The table lists the density, mean nearest-neighbour distance and formation energy of 8 crystals of space group P6_3/mmc, calculated with PBEsol in the unnamed code. Unlike the other columns, the mean atomic mass is determined by the formula alone.

| crystal | density (g/cm³) | mean nearest-neighbour distance (Å) | formation energy (eV/atom) | mean atomic mass (u) |
|---|---|---|---|---|
| TaCo2 | 13.5 | 2.47 | −0.2640 | 99.6 |
| La2Al2I | 5.4 | 2.96 | −0.8653 | 91.7 |
| ErMg2 | 4.6 | 3.17 | −0.1166 | 72.0 |
| NaLiTe2 | 4.3 | 2.99 | −0.6545 | 71.3 |
| NbCo2 | 9.5 | 2.48 | −0.2006 | 70.3 |
| GaMo2C | 8.7 | 2.26 | −0.1969 | 68.4 |
| Nb2Al3Cu | 6.1 | 2.61 | −0.4110 | 55.1 |
| MgTi2 | 3.7 | 2.74 | 0.2961 | 40.0 |

The largest mean nearest-neighbour distance in the table belongs to ErMg2 (3.17 Å). The smallest belongs to GaMo2C (2.26 Å). Mean nearest-neighbour distance and density broadly run against each other in this set, with a larger mean nearest-neighbour distance usually matched by a lower density. The tendency does not hold for ErMg2 compared with MgTi2. Although the mean nearest-neighbour distance of ErMg2 is larger, 3.17 Å as opposed to 2.74 Å, its density of 4.6 g/cm³ is higher than the 3.7 g/cm³ of MgTi2. A close agreement in mean nearest-neighbour distance between TaCo2 (2.47 Å) and NbCo2 (2.48 Å) is not reflected in their density, which is 13.5 g/cm³ for TaCo2 and 9.5 g/cm³ for NbCo2.